## Calculated surface energy and work function of films with (100) faces

The following entries cover 9 films with (100) faces. Their surface energy and work function are calculated values, obtained with PBEsol in SIESTA.

| crystal | crystal structure | film | surface energy (J/m²) | work function (eV) |
|---|---|---|---|---|
| RbMnSb(100) | P4/nmm | 6.9 Å | 0.438 | 1.81 |
| ZrSi(100) | Pnma | 3.5 Å | 2.647 | 2.66 |
| Zr2InCo2(100) | P4/mbm | 7.1 Å | 2.127 | 3.09 |
| NbAl2Ni(100) | I-4m2 | 3.8 Å | 2.046 | 3.68 |
| HfNiSiGe(100) | Pmn2_1 | 3.9 Å | 1.586 | 4.39 |
| ZrCuSiP(100) | P4/nmm | 3.6 Å | 1.964 | 4.47 |
| NiPdGe2(100) | Pmn2_1 | 7.1 Å | 1.572 | 4.48 |
| GaNi2As(100) | Pmn2_1 | 3.4 Å | 1.451 | 4.49 |
| Ni2Cu3(100) | C2/m | 10.8 Å | 2.857 | 4.61 |

No crystal in the table exceeds the surface energy of Ni2Cu3(100), which is 2.857 J/m², and none falls below that of RbMnSb(100), which is 0.438 J/m². Sorting the crystals by surface energy leaves the work function without any clear pattern.